**Calculated change in volume per atom and distance to the site's neighbours of point defects in crystals that contain gallium**

The table below gives change in volume per atom and distance to the site's neighbours for 7 point defects in crystals that contain gallium. All values were obtained from MACE-MPA-0 calculations carried out in MACE 0.3.16.

| crystal | crystal structure | defect | change in volume (%) | mean distance to neighbours (Å) |
|---|---|---|---|---|
| Ga2HgSe4 | I-4 | 25% Bi | 8.972 | 2.79 |
| GaAlN2 | P-4m2 | S-doped, cell of 32 atoms | 4.366 | 2.26 |
| GaIn2BiP2 | P3m1 | 25% Se, −1% biaxial strain in the (0001) plane | 3.194 | 2.73 |
| Al3GaO6 | R3 | Zr-doped, cell of 40 atoms | 2.988 | 2.10 |
| Al5GaP6 | Cm | Sn-doped, cell of 36 atoms | 2.135 | 2.61 |
| Al3Ga3AsP5 | P3m1 | 20% Si | 1.962 | 2.45 |
| Ga2In3As2P3 | R3m | Pb-doped, cell of 30 atoms | 1.078 | 2.71 |

The values of the change in volume per atom span a range between Pb-doped Ga2In3As2P3, at 1.078 %, and Ga2HgSe4 with 25% Bi, at 8.972 %. No systematic connection between the distance to the site's neighbours and the change in volume per atom is apparent in these results. Taking only the 4 crystals that contain phosphorus, the mean change in volume per atom comes to 2.092 %. Over all other entries it is 5.442 %.